Transverse speed of sound and Poisson's ratio of crystals that contain bromine, calculated values

The following table gives the transverse speed of sound and Poisson's ratio for 7 crystals that contain bromine. These values come from PET-MAD-S 1.6 calculations carried out in UPET.

```
crystal,structure,transverse speed of sound (km/s),Poisson's ratio
Na8Tl2Br2ClF7,Pm,1.90,0.25
Na3Li3Br2Cl4,C2/m,2.47,0.26
CsSrBr2Cl,Pm,1.58,0.29
NaBr,NiAs type,1.77,0.30
CsPbIBr2,Pmn2_1,1.11,0.30
CuBr,zinc blende,1.45,0.40
CuAgBr2,P-4m2,0.80,0.46
```

- The transverse speed of sound spans from 0.80 km/s for CuAgBr2 to 2.47 km/s for Na3Li3Br2Cl4.
- The Poisson's ratio mostly decreases as the transverse speed of sound increases.
- Na3Li3Br2Cl4 departs from this trend. Its transverse speed of sound is higher than that of Na8Tl2Br2ClF7 (2.47 km/s against 1.90 km/s), yet its Poisson's ratio is higher (0.26 against 0.25).